## Crystals that contain platinum: mean nearest-neighbour distance and maximum atomic spin moment

This table gives calculated mean nearest-neighbour distance and maximum atomic spin moment for 14 crystals that contain platinum. The calculations used PBE and were run in Quantum ESPRESSO.

\begin{tabular}{lrrr}
\hline
crystal & structure & mean nearest-neighbour distance (Å) & max. spin moment of an atom (μB) \\
\hline
NiPdPt2 & Pmmm & 2.686 & 0.873 \\
MnPtSe2 & P-3m1 & 2.657 & 3.721 \\
CoNiPt2 & Pmmm & 2.651 & 2.055 \\
FePt & CsCl type & 2.646 & 3.097 \\
NiPt & I4\_1/amd & 2.644 & 0.752 \\
TiFeNiPt & Pmmm & 2.633 & 2.211 \\
MnNi3Pt3Ru & P4mm & 2.590 & 3.539 \\
Co9PdPt2 & P4/mmm & 2.584 & 1.908 \\
MnCoNi3Pt3 & P4mm & 2.580 & 3.453 \\
CoNiPt & Imm2 & 2.568 & 1.966 \\
CoNiPt2 & Pmm2 & 2.544 & 1.970 \\
MnFe2Ni7Pt2 & Pmmm & 2.540 & 3.465 \\
MnPtS2 & P-3m1 & 2.503 & 3.438 \\
K4PtMoF12 & R-3m & 2.197 & 1.060 \\
\hline
\end{tabular}

Knowing the mean nearest-neighbour distance of a crystal in this table says little about its maximum atomic spin moment. The maximum atomic spin moment is largest for MnPtSe2 (3.721 μB) and smallest for NiPt (0.752 μB). Crystals that contain manganese (5 of them) average 3.523 μB in maximum atomic spin moment, against 1.766 μB for the remainder.